## Results for crystals of four elements: effective hole mass and minimum optical phonon frequency

Here we collect effective hole mass and minimum optical phonon frequency of 16 crystals of four elements, each value calculated with rVV10 using the unnamed code.

```
crystal     structure  hole mass (mₑ)  min. optical phonon at Γ (cm⁻¹)
ScPbPCl2        P-6m2             1.3                              -89
La2SeCl2F2       R-3m             1.0                               55
H4CSN2           Pnma             1.2                              -35
ZrHf2Se4S2         Cm             0.6                               52
ScGeSb3S7        P3m1             0.9                               11
Pb4Te2SeS          Pm             0.2                               20
GaAsP2S6           R3             0.9                               35
H4CN2O       P2_12_12             2.9                               97
GeSnPb2F8        P4mm             3.4                             -150
H4CN2O        P-42_1m             4.8                               39
H4C9N2O          C2/m             1.8                               52
ScGe2SbTe5       P3m1             0.2                               11
RbKAl2Cl8        Cmmm             3.1                              -66
Sn4NClF4           Cm             0.9                               22
ScPbPBr2        P-6m2             0.9                              -77
GaB2PN2            Cm             1.3                              -86
```

For the minimum optical phonon frequency, H4CN2O (P2_12_12) leads the table with 97 cm⁻¹, and GeSnPb2F8 comes last with -150 cm⁻¹. We find no clear link between the effective hole mass and the minimum optical phonon frequency for these crystals. The 4 crystals that contain lead have a mean minimum optical phonon frequency of -74 cm⁻¹. The others average 16 cm⁻¹. We write imaginary phonon frequencies as negative values in the table. A structure with one of them is not stable in this form.